The table below gives the ionisation energy, minimum direct gap and electron affinity of 11 films that contain oxygen, all calculated with PBE+rVV10L in VASP 6.6.1. Before these calculations, the structures were relaxed with PBE, a different method.

| crystal | crystal structure | film | ionisation energy (eV) | minimum direct gap (eV) | electron affinity (eV) |
|---|---|---|---|---|---|
| HfO2(100) | P4_2/nmc | 7.2 Å | 5.881 | 3.729 | 2.22 |
| TaNbO5(100) | Pmn2_1 | 5.8 Å | 6.196 | 2.463 | 3.93 |
| BaSrO2(110) | P4/mmm | 8.2 Å | 3.111 | 1.743 | 1.37 |
| HfSnO4(001) | P2/c | 5.3 Å | 5.947 | 1.979 | 3.97 |
| ZrSiO4(001) | I4_1/a | 5.3 Å | 7.360 | 4.062 | 3.32 |
| Ta2O5(010) | Cmmm | 19.7 Å | 5.624 | 1.938 | 4.67 |
| CaLaAlO4(100) | I4mm | 9.3 Å | 4.492 | 2.708 | 1.83 |
| TiO2(010) | Pnma | 9.4 Å | 7.336 | 2.999 | 4.47 |
| NaLaO2(110) | I4_1/amd | 8.5 Å | 3.432 | 1.631 | 1.82 |
| In2O3(0001) | R-3c | 4.9 Å | 5.647 | 1.115 | 4.53 |
| LuTaO4(001) | P2/c | 10.5 Å | 6.582 | 3.517 | 3.06 |

Of the crystals in the table, ZrSiO4(001) has the largest minimum direct gap, 4.062 eV, and In2O3(0001) the smallest minimum direct gap, 1.115 eV. On the whole, the minimum direct gap is larger where the ionisation energy is higher.

An exception is TaNbO5(100): its ionisation energy is higher than that of HfO2(100) (6.196 eV against 5.881 eV), yet its minimum direct gap is smaller (2.463 eV against 3.729 eV). For HfO2(100) and HfSnO4(001), the ionisation energy hardly differs (5.881 eV, 5.947 eV), while the minimum direct gap does (3.729 eV, 1.979 eV).